Computed mean nearest-neighbour distance, net spin moment per atom, band gap and density of states near the Fermi level across crystals of space group R-3m that contain oxygen

For 6 crystals of space group R-3m that contain oxygen, the mean nearest-neighbour distance, net spin moment per atom, band gap and density of states near the Fermi level were calculated with LDA using SIESTA, and the table gives the results.

```
crystal	mean nearest-neighbour distance (Å)	net moment per atom (μB)	band gap (eV)	DOS within 0.2 eV of the Fermi level (states/eV per atom)
MgCrO2	2.06	0.54	0.0	0.42
MgCoO2	2.06	0.75	0.0	0.67
ZnCoO2	2.08	0.75	0.0	0.62
VSnO2	2.09	0.46	0.0	0.94
VPbO2	2.12	0.44	0.0	0.97
Fe2SeO	2.20	1.52	0.0	0.86
```

The mean nearest-neighbour distance and the density of states near the Fermi level mostly rise together across the table. ZnCoO2 and MgCoO2 run against this tendency: ZnCoO2 has the larger mean nearest-neighbour distance (2.08 Å against 2.06 Å), yet its density of states near the Fermi level is lower, 0.62 states/eV per atom against 0.67 states/eV per atom.